Listed: band gap, ionisation energy and electron affinity of 8 films that contain germanium, computed with HSE06@PBE in GPAW. A separate PBE relaxation preceded these calculations.

| crystal | crystal structure | film | band gap (eV) | ionisation energy (eV) | electron affinity (eV) |
|---|---|---|---|---|---|
| GeO2(001) | Pa-3 | 7.1 Å | 3.1 | 9.3 | 6.2 |
| SiGeO4(010) | Cmmm | 9.3 Å | 3.6 | 8.9 | 5.3 |
| LiGeBO4(100) | I-4 | 6.8 Å | 5.1 | 8.5 | 3.4 |
| ZnGeN2(010) | Pna2_1 | 13.0 Å | 2.8 | 7.0 | 4.1 |
| Ge3TeSeS(010) | Cm | 10.0 Å | 1.1 | 5.2 | 4.1 |
| SiGe(100) | Pmma | 5.9 Å, H-capped | 2.2 | 5.1 | 2.9 |
| GeC(10-10) | wurtzite | 11.3 Å, H-capped | 3.5 | 4.9 | 1.4 |
| Ge2Sn2Te3Se(010) | Cm | 8.6 Å | 1.0 | 4.8 | 3.8 |

A larger electron affinity mostly goes with a higher ionisation energy here. Compare Ge3TeSeS(010) (electron affinity 4.1 eV, ionisation energy 5.2 eV) with LiGeBO4(100) (electron affinity 3.4 eV, ionisation energy 8.5 eV). Ge3TeSeS(010) has the larger electron affinity, yet the lower ionisation energy.